Point defects in crystals that contain palladium: defect formation energy, density of states near the Fermi level and maximum shift of a host atom

Using r2SCAN+D3(BJ)-ATM in the unnamed plane-wave code, we obtain the defect formation energy, density of states near the Fermi level and maximum shift of a host atom of 9 point defects in crystals that contain palladium. The table below lists the results.

```
crystal      crystal structure                                       defect  defect formation energy (eV)  DOS within 0.4 eV of the Fermi level (states/eV per atom)  max. shift of a host atom (Å)
ScPd6Sb                 P4/mmm          Sb-on-Sc antisite, cell of 32 atoms                           1.9                                                        0.4                           0.05
Th3HfPd12                P-3m1             H interstitial, cell of 33 atoms                           0.6                                                        0.2                           0.08
Pd5GeSn                 P4/mmm  Pd vacancy (11-fold site), cell of 27 atoms                           1.5                                                        0.2                           0.08
CuPd2Sn                 P4/mmm                 Cu vacancy, cell of 31 atoms                           0.4                                                        0.4                           0.08
Cu4Pd                     I4/m                 Pd vacancy, cell of 29 atoms                           1.6                                                        0.3                           0.08
PdPt                    P4/mmm                 Pd vacancy, cell of 31 atoms                           1.0                                                        1.4                           0.10
Cu2AuPd6Sn3               Pmmm                 Cu vacancy, cell of 23 atoms                           0.4                                                        0.4                           0.10
ZrPdAs                   P-62m            As interstitial, cell of 28 atoms                           3.0                                                        0.4                           1.23
PdPt5Se12                 C2/m            Pt interstitial, cell of 37 atoms                           1.7                                                        0.3                           1.43
```

The table shows no clear relation between the defect formation energy and the maximum shift of a host atom. Splitting the table, we find a mean defect formation energy of 0.8 eV for the 3 crystals that contain tin and of 1.6 eV for the rest.

The energies given are for neutral defects whose atoms are exchanged with the pure elements.